Below are formation energy and density of 13 crystals of space group P-6m2, calculated with PET-OMAD-S using UPET. The mean atomic mass follows directly from each formula and is not a result of the calculations.

| crystal | mean atomic mass (u) | formation energy (eV/atom) | density (g/cm³) |
|---|---|---|---|
| Li6AlCu | 17 | 0.001 | 1.71 |
| Sc2ZrS2N2 | 39 | -1.504 | 3.92 |
| SrCa7 | 46 | 0.013 | 1.82 |
| SiGe | 50 | 0.012 | 3.94 |
| VWC2 | 65 | -0.154 | 9.57 |
| ZnCu6Ge | 65 | -0.066 | 9.00 |
| ZrTaN2 | 75 | -1.645 | 11.31 |
| Hf3TiN4 | 80 | -1.874 | 12.22 |
| TiTaCu2 | 89 | 0.172 | 10.21 |
| CuSn4As3 | 95 | 0.139 | 6.96 |
| TaW2CN2 | 98 | -0.684 | 15.75 |
| K3Ag3Bi2 | 107 | 0.048 | 5.88 |
| TiTaRu2 | 108 | -0.148 | 11.90 |

Density ranges from 1.71 g/cm³ for Li6AlCu up to 15.75 g/cm³ for TaW2CN2. On the whole, mean atomic mass follows density: where the density is higher, the mean atomic mass tends to be higher. Compare ZrTaN2 with K3Ag3Bi2. ZrTaN2 has the higher density, 11.31 g/cm³ against 5.88 g/cm³, and still its mean atomic mass of 75 u is lower than the 107 u of K3Ag3Bi2. The lower density of K3Ag3Bi2 comes entirely from the space its atoms occupy. Its volume per atom is 30.297 Å³, compared with 11.017 Å³ for ZrTaN2, and this more than offsets its heavier atoms. The 4 crystals that contain tantalum have a mean density of 12.29 g/cm³, the others one of 6.11 g/cm³.